Calculated surface energy and mean nearest-neighbour distance are given below for 21 films with (11-20) faces. All values were obtained with PBE using GPAW.

| crystal | crystal structure | film | surface energy (J/m²) | mean nearest-neighbour distance (Å) |
|---|---|---|---|---|
| SiC(11-20) | R-3m | 4.6 Å | 2.2 | 1.6494 |
| AlBAs2(11-20) | R3m | 5.5 Å | 0.5 | 2.1003 |
| Cs2PtC2(11-20) | P-3m1 | 8.6 Å | 0.3 | 2.1653 |
| TiNiSi4(11-20) | R-3m | 3.7 Å | 1.4 | 2.3233 |
| Ga2AsP(11-20) | R3m | 9.8 Å | 0.6 | 2.4083 |
| Li3As(11-20) | P6/mmm | 4.5 Å | 0.4 | 2.4290 |
| As(11-20) | R-3m | 9.5 Å | 0.6 | 2.4318 |
| NiSnAs2(11-20) | R3m | 8.0 Å | 0.3 | 2.4548 |
| ZnHgSe2(11-20) | R3m | 4.2 Å | 0.1 | 2.4647 |
| AlGa2As3(11-20) | P3m1 | 10.2 Å | 0.6 | 2.4745 |
| CoAg(11-20) | WC type | 4.1 Å | 1.2 | 2.4805 |
| FePd(11-20) | R-3m | 5.4 Å | 1.6 | 2.5226 |
| InP(11-20) | wurtzite | 8.4 Å | 0.5 | 2.5381 |
| Cd2AsCl(11-20) | P3m1 | 6.7 Å | 0.1 | 2.5852 |
| Rh2Ir(11-20) | CdI2 type | 6.8 Å | 2.5 | 2.6117 |
| LiHfGa(11-20) | P-6m2 | 8.8 Å | 1.4 | 2.6417 |
| CaAlSi(11-20) | P-6m2 | 4.2 Å | 1.0 | 2.6550 |
| Hg2TeSe(11-20) | P3m1 | 9.1 Å | 0.1 | 2.6988 |
| Nb3W2Mo(11-20) | P3m1 | 9.1 Å | 2.6 | 2.7094 |
| BaPbSeS(11-20) | R3m | 6.8 Å | 0.5 | 2.8092 |
| Na3I2Cl(11-20) | P-3m1 | 6.6 Å | 0.2 | 2.9847 |

The mean nearest-neighbour distance ranges from 1.6494 Å for SiC(11-20) to 2.9847 Å for Na3I2Cl(11-20). The surface energy and the mean nearest-neighbour distance do not appear to be related in any consistent way here.